# Crystals of three elements: minimum direct gap and effective electron mass from calculation

Using ABINIT at the LDA level, the minimum direct gap and effective electron mass were worked out for 6 crystals of three elements, as the table shows. The atomic positions and cells came from an earlier relaxation with PBEsol. The average atomic mass came from the formula alone, not from the calculations.

| crystal | minimum direct gap (eV) | electron mass (mₑ) | mean atomic mass (u) |
|---|---|---|---|
| GaAlSb2 (I-42d) | 0.57 | 0.036 | 85.1 |
| Hf2Si3C5 (P3m1) | 1.28 | 0.713 | 50.1 |
| WSO6 (P4mm) | 1.39 | 1.782 | 39.0 |
| InBN2 (P-4m2) | 0.89 | 0.180 | 38.4 |
| ScNbO4 (Cmmm) | 2.20 | 0.829 | 33.6 |
| ScAl3O6 (R3) | 5.21 | 2.430 | 22.2 |

- At one end of the range was ScAl3O6, with a minimum direct gap of 5.21 eV. At the other was GaAlSb2, with 0.57 eV.
- Where the minimum direct gap was larger, the effective electron mass was usually larger too.
- The tendency did not hold for ScNbO4 and WSO6. Although ScNbO4 had the larger minimum direct gap, 2.20 eV against 1.39 eV, its effective electron mass was smaller (0.829 mₑ against 1.782 mₑ).